The density and volume per atom of crystals of space group Pmm2

The following table gathers 15 crystals of space group Pmm2. For each of them, the density and volume per atom were obtained by calculation with MACE-MPA-0 in MACE 0.3.16.

```
crystal	density (g/cm³)	volume per atom (Å³)
ZrTiSi2	4.89	16.57
YSc3AlInN6	5.26	11.83
Zr2TiNbSi2C2	5.50	15.23
Cu2AgSn	9.08	16.18
AgPtMo2	12.99	15.81
Ge7Pb	5.84	25.42
Nb2AsP	7.33	16.52
TiSi3O8	4.14	8.68
W2SiGe	12.56	15.48
BaTi2PbO6	6.33	14.08
Ga3InSbN3	6.33	16.00
In3Cu3Sb2	7.05	22.93
Sc2GaInN4	6.02	11.39
MgZn2CdTe4	4.94	32.69
AlCuRh2	9.05	13.59
```

Of all the crystals in the table, AgPtMo2 has the highest density, 12.99 g/cm³, and TiSi3O8 the lowest, 4.14 g/cm³. Between the volume per atom and the density no clear relation can be seen in this table. Throughout, density is taken as the mean atomic mass over the volume per atom. In units of u and Å³, this ratio times 1.6605 is the density in g/cm³.